## Hafnium-doped crystals: substitution energy, change in volume per atom and distance to the site's neighbours

Below are 16 hafnium-doped crystals with their substitution energy, change in volume per atom and distance to the site's neighbours. Each value was calculated in UPET with PET-OMAD-S.

| crystal | crystal structure | defect | substitution energy (eV) | change in volume (%) | mean distance to neighbours (Å) |
|---|---|---|---|---|---|
| Y4ScAs5 | I4/m | Hf-doped, cell of 40 atoms | 0.52 | -0.4 | 2.762 |
| Ba2ZrTiO6 | Fm-3m | Hf-doped, cell of 40 atoms | -0.32 | -0.3 | 2.082 |
| Zr3NbC4 | R-3m | Hf-doped, cell of 32 atoms | -0.12 | -0.2 | 2.303 |
| ZrAlNi | P-62m | Hf-doped, cell of 27 atoms | 0.03 | -0.2 | 2.841 |
| ZrCuSiAs | P4/nmm | Hf-doped, cell of 32 atoms | 0.34 | -0.2 | 2.758 |
| Zr5Ga3O | P6_3/mcm | Hf-doped, cell of 36 atoms | 0.22 | -0.2 | 2.279 |
| Ti3Ta3Si2C4 | P3m1 | Hf-doped, cell of 48 atoms | -0.29 | 0.5 | 2.252 |
| Ta5NbC6 | P2/m | Hf-doped, cell of 24 atoms | -0.92 | 0.8 | 2.257 |
| Ti5Si3 | P6_3/mcm | Hf-doped, cell of 48 atoms | 0.64 | 0.9 | 2.652 |
| Ti2Cu | I4/mmm | Hf-doped, cell of 27 atoms | 0.09 | 1.3 | 2.859 |
| TiNb3N4 | Imm2 | Hf-doped, cell of 32 atoms | 0.23 | 1.3 | 2.229 |
| TiCo2 | cubic Laves | Hf-doped, cell of 24 atoms | -0.14 | 1.3 | 2.791 |
| Ti2O3 | R-3c | Hf-doped, cell of 40 atoms | -0.15 | 1.4 | 2.079 |
| TiNiSi2 | Pmmm | Hf-doped, cell of 32 atoms | 0.43 | 1.7 | 2.671 |
| Ti3VSi8 | C222 | Hf-doped, cell of 24 atoms | 0.37 | 2.0 | 2.723 |
| Si3GeO8 | P2/m | Hf-doped, cell of 48 atoms | -3.67 | 2.3 | 2.004 |

The distance to the site's neighbours does not follow the change in volume per atom in any clear way in these data. For the 5 crystals that contain zirconium, the change in volume per atom averages -0.2 %. For the remaining crystals it averages 1.2 %.